Calculated minimum direct gaps of crystals that contain gallium

The table lists the minimum direct gaps of 9 crystals that contain gallium, calculated with PW91 in SIESTA. Before these calculations, all structures had been relaxed with PBEsol. Unlike the other columns, the mean atomic mass needs no calculation and follows from the formula.

```
crystal        structure  mean atomic mass (u)  minimum direct gap (eV)
Al2GaIn3Sb6        P-4m2                  99.9                     0.26
Ga3SbAs2              C2                  80.1                     0.25
GaCuSe2            I-42d                  72.8                     0.29
GaAs         zinc blende                  72.3                     0.44
Al2GaAs3            Imm2                  58.1                     1.53
Y2GaInO6              R3                  45.8                     3.71
Y2ScGaN4              Cm                  43.6                     1.30
AlGa4BN6            P3m1                  33.4                     2.55
Sc2Al3Ga2N7           Cm                  29.2                     2.50
```

The mean atomic mass and the minimum direct gap tend to move in opposite directions: where the mean atomic mass is higher, the minimum direct gap is usually smaller. Y2GaInO6 and Sc2Al3Ga2N7 break the pattern. Y2GaInO6 has the higher mean atomic mass, 45.8 u to 29.2 u, but its minimum direct gap is larger, 3.71 eV to 2.50 eV. Y2GaInO6 has the largest minimum direct gap, at 3.71 eV. Ga3SbAs2 has the smallest, at 0.25 eV.